All entries in the table below, the formation energy, minimum optical phonon frequency and mean nearest-neighbour distance of 10 crystals of three elements, are results of calculations with HSE06+D3(BJ) performed in the unnamed code.

```
crystal          formation energy (eV/atom)  min. optical phonon at Γ (cm⁻¹)  mean nearest-neighbour distance (Å)
SiGeS4 (I4_1/a)                       -0.66                               47                                2.147
H3C4O (P2_1/c)                        -0.13                               41                                1.146
C4S3F4 (P-1)                          -0.50                               29                                1.474
ZrHf3S8 (P-3m1)                       -1.88                               62                                2.530
C8NCl4 (P-1)                           0.13                               28                                1.449
TeH3C4 (P2_1/c)                        0.23                               30                                1.239
H3SeC4 (P2_1/c)                        0.14                               31                                1.213
H3C4S (P2_1/c)                         0.04                               33                                1.195
SiGeO4 (I4_1/a)                       -2.14                               85                                1.656
ZrTiS6 (Pm)                           -1.41                               85                                2.275
```

As a rule, crystals with a higher formation energy tend to have a smaller mean nearest-neighbour distance, though the tendency is not strict. The tendency breaks down for TeH3C4 and H3C4O: TeH3C4 has the higher formation energy of the two (0.23 eV/atom against -0.13 eV/atom), yet its mean nearest-neighbour distance (1.239 Å) is larger than that of H3C4O (1.146 Å).

A further exception involves ZrTiS6 and SiGeO4: ZrTiS6 has the higher formation energy (-1.41 eV/atom against -2.14 eV/atom), yet its mean nearest-neighbour distance is larger than that of SiGeO4 (2.275 Å against 1.656 Å). The mean nearest-neighbour distance spans a range from 1.146 Å for H3C4O to 2.530 Å for ZrHf3S8.